**Notes on mean nearest-neighbour distance, density, formation energy and lattice parameter b in crystals of space group Cm that contain phosphorus**

Below are 12 crystals of space group Cm that contain phosphorus with their mean nearest-neighbour distance, density, formation energy and lattice parameter b. All values were calculated in SIESTA 5.4.2 at the vdW-DF-cx level.

| crystal | mean nearest-neighbour distance (Å) | density (g/cm³) | formation energy (eV/atom) | b (Å) |
|---|---|---|---|---|
| TaNbWP3 | 2.49 | 10.0 | -0.84 | 3.28 |
| Al2In4Sb2AsP3 | 2.54 | 4.7 | -0.21 | 4.27 |
| AlGa2As2P | 2.42 | 4.2 | -0.40 | 4.00 |
| TaVWP3 | 2.43 | 9.7 | -0.76 | 3.22 |
| Ga2In4Sb2AsP3 | 2.55 | 5.1 | -0.15 | 4.27 |
| GaInSbP | 2.52 | 5.0 | -0.09 | 4.26 |
| TaReWP3 | 2.45 | 12.1 | -0.52 | 3.24 |
| In4B2Sb2AsP3 | 2.39 | 5.7 | 0.06 | 3.40 |
| TaWMoP3 | 2.46 | 10.3 | -0.69 | 3.25 |
| WMoAs2P2 | 2.38 | 8.5 | -0.26 | 3.22 |
| In6Bi2Sb3P | 2.77 | 6.0 | -0.01 | 4.62 |
| In6Sb3PN2 | 2.45 | 5.7 | 0.16 | 4.17 |

Mean lattice parameter b: 3.24 Å for the 5 crystals that contain tungsten, 4.14 Å for the rest. On the whole, crystals with a larger lattice parameter b also have a larger mean nearest-neighbour distance, though not without exception. The trend fails for AlGa2As2P and TaWMoP3. Although the lattice parameter b of AlGa2As2P is larger (4.00 Å, against 3.25 Å), its mean nearest-neighbour distance is smaller, at 2.42 Å against 2.46 Å. In4B2Sb2AsP3 and TaReWP3 likewise break the pattern. Although the lattice parameter b of In4B2Sb2AsP3 is larger (3.40 Å against 3.24 Å), its mean nearest-neighbour distance is smaller (2.39 Å against 2.45 Å).